# Band gaps of crystals that contain oxygen

Below are 14 crystals that contain oxygen. Their band gaps were calculated with rVV10. The program was Quantum ESPRESSO. The structures used here come from an earlier relaxation with PBE. Unlike the other values, the mean atomic mass is fixed by the formula.

```
crystal	structure	band gap (eV)	mean atomic mass (u)
LuTaO4	P2/c	4.35	69.99
PbTiO3	P4mm	1.93	60.61
Ba2CaWO6	I4/m	2.89	59.46
Sr2TaSnO6	P4/mmm	0.00	57.09
SrTiSnPbO6	R3m	2.81	55.74
Ba2CaTeO6	I4/m	2.97	53.83
ZnWO4	P2/c	2.91	52.20
BaSrZr2O6	P4/mmm	3.25	50.34
Zn5CdO6	Cm	0.32	44.61
TiSnO4	I4_1md	1.64	38.43
YScO3	P3m1	3.54	36.37
YAl2GaO6	R32	2.63	30.86
Ti3GeO8	C2	3.47	28.69
SiGeO4	P2_1	3.62	27.45
```

The largest band gap in the table belongs to LuTaO4, at 4.35 eV. The smallest belongs to Sr2TaSnO6, at 0.00 eV. There is no clear link between the mean atomic mass and the band gap in this set. Take the 3 crystals that contain tin. Their band gaps average 1.48 eV. The remaining crystals average 2.90 eV.

Not every crystal here has been made. These calculations cannot tell which ones can be. Some are known only from calculations.